**Point defects in crystals that contain germanium: change in volume per atom, maximum gap near the Fermi level and distance to the site's neighbours**

Calculated values of change in volume per atom, maximum gap near the Fermi level and distance to the site's neighbours are given for 12 point defects in crystals that contain germanium. The calculations used r2SCAN in VASP 6.6.1.

| crystal | crystal structure | defect | change in volume (%) | max. gap near the Fermi level (eV) | mean distance to neighbours (Å) |
|---|---|---|---|---|---|
| Si2GeSn | R3m | Ga-doped, cell of 28 atoms | −1.894 | 0.223 | 2.395 |
| Ge2SnTe3 | Cm | Bi-doped, cell of 24 atoms | −0.588 | 0.422 | 3.206 |
| Li2GeO3 | Cmc2_1 | Al-doped, cell of 36 atoms | −0.174 | 3.861 | 1.755 |
| SiGe3 | R3m | Ga-doped, cell of 28 atoms | 0.128 | 0.538 | 2.412 |
| Si3Ge2 | C2/m | In-doped, cell of 30 atoms | 1.530 | 0.560 | 2.549 |
| Ba2ZnGe2O7 | P-42_1m | Sb-doped, cell of 24 atoms | 1.728 | 1.595 | 1.972 |
| ZnCu2GeS4 | Pmn2_1 | In-doped, cell of 32 atoms | 1.743 | 0.924 | 2.449 |
| SiGeN2O | Cm | Al-doped, cell of 35 atoms | 1.897 | 4.049 | 1.809 |
| Si3Ge5Sn2 | Cm | Sb-doped, cell of 30 atoms | 2.649 | 0.298 | 2.663 |
| Ge3N4 | P6_3/m | Sb-doped, cell of 28 atoms | 2.962 | 1.822 | 2.043 |
| Si3Ge3N8 | P-6 | 12.5% O | 3.626 | 2.737 | 1.933 |
| Mg2SiGeN4 | Pc | S-doped, cell of 32 atoms | 4.574 | 3.143 | 2.298 |

As a tendency, a larger maximum gap near the Fermi level goes with a smaller distance to the site's neighbours. For In-doped Si3Ge2 and Ga-doped Si2GeSn the order is different: In-doped Si3Ge2 has the larger maximum gap near the Fermi level (0.560 eV versus 0.223 eV), while its distance to the site's neighbours (2.549 Å) is larger than that of Ga-doped Si2GeSn (2.395 Å). Similarly, S-doped Mg2SiGeN4 has a larger maximum gap near the Fermi level than Sb-doped Ba2ZnGe2O7, at 3.143 eV compared with 1.595 eV, while its distance to the site's neighbours is larger, at 2.298 Å compared with 1.972 Å. Crystals that contain tin (3 in the table) average 2.755 Å in distance to the site's neighbours, and the rest 2.136 Å. Of all the entries, Bi-doped Ge2SnTe3 has the largest distance to the site's neighbours, at 3.206 Å. The smallest distance to the site's neighbours, 1.755 Å, is found for Al-doped Li2GeO3.